### A table of point defects in crystals that contain silicon with their defect formation energy, outward shift of the neighbours and maximum shift of a host atom

We list below the defect formation energy, outward shift of the neighbours and maximum shift of a host atom of 12 point defects in crystals that contain silicon. None of these numbers is measured: all come from LDA calculations run in the unnamed plane-wave code.

```
crystal,crystal structure,defect,defect formation energy (eV),mean outward shift of neighbours (Å),max. shift of a host atom (Å)
SiSn,Cm,"Sn vacancy (site 3 of 4), cell of 31 atoms",1.252,-0.53,0.6
Si3Ge3Sn2C2,R3m,"Ge-on-Sn antisite (4-fold site), cell of 30 atoms",-0.731,-0.16,0.2
HfSi2GeSn2N8,Pm,"N vacancy (site 5 of 8), cell of 27 atoms",2.081,-0.10,0.3
CeIr2Si2,P4/nmm,"Si vacancy (5-fold site), cell of 29 atoms",4.190,-0.05,0.1
RuSi,P2_13,"Si vacancy, cell of 31 atoms",3.242,-0.04,0.1
PdPtSiGe,Pm,"Ge vacancy (next to 4 Pd, 2 Pt and 2 Si), cell of 31 atoms",1.146,-0.02,0.1
Si2Ge,Cm,"Ge-on-Si antisite (site 2 of 8), cell of 24 atoms",-0.032,0.03,0.0
Si7Ge8Sn,F-43m,"Ge-on-Si antisite (site 1 of 2), cell of 32 atoms",-0.017,0.04,0.0
NiRuSi2,P2_1,"Si-on-Ni antisite, cell of 32 atoms",2.920,0.04,0.2
SiO2,P4_2/mnm,"Si vacancy, cell of 23 atoms",14.887,0.10,0.1
In2SiS,R3m,"In-on-Si antisite, cell of 28 atoms",0.493,0.15,0.2
Si3SnC4,P-43m,"Si-on-C antisite, cell of 64 atoms",2.928,0.25,0.3
```

The maximum shift of a host atom and the outward shift of the neighbours do not appear to be related in any clear way here. We consider neutral defects only, with energies for atoms exchanged with the pure elements.